**Calculated surface energy, maximum atomic spin moment and band gap of films that contain manganese**

The following table brings together 7 films that contain manganese, with surface energy, maximum atomic spin moment and band gap for each, as calculated with r2SCAN in the program VASP 6.6.1.

| crystal | crystal structure | film | surface energy (J/m²) | max. spin moment of an atom (μB) | band gap (eV) |
|---|---|---|---|---|---|
| MnZn4Se5(11-20) | R3m | 4.1 Å | 0.36 | 4.432 | 2.03 |
| MnSeO3(100) | Pnma | 6.0 Å | 0.53 | 4.531 | 2.08 |
| MnZnS2(11-20) | P3m1 | 5.8 Å | 0.55 | 4.417 | 1.53 |
| V2Mn2O7(010) | C2/m | 4.3 Å | 0.84 | 4.399 | 0.98 |
| MnAl12(001) | Im-3 | 3.7 Å | 1.15 | 3.285 | 0.00 |
| MnRhSb(110) | half-Heusler | 6.4 Å | 1.24 | 4.206 | 0.00 |
| MnPt(110) | P4/mmm | 10.1 Å | 1.84 | 4.275 | 0.00 |

Of all the crystals listed, MnSeO3(100) has the largest maximum atomic spin moment, namely 4.531 μB, and MnAl12(001) the smallest, namely 3.285 μB. Broadly speaking, a larger maximum atomic spin moment goes hand in hand with a larger band gap in this table.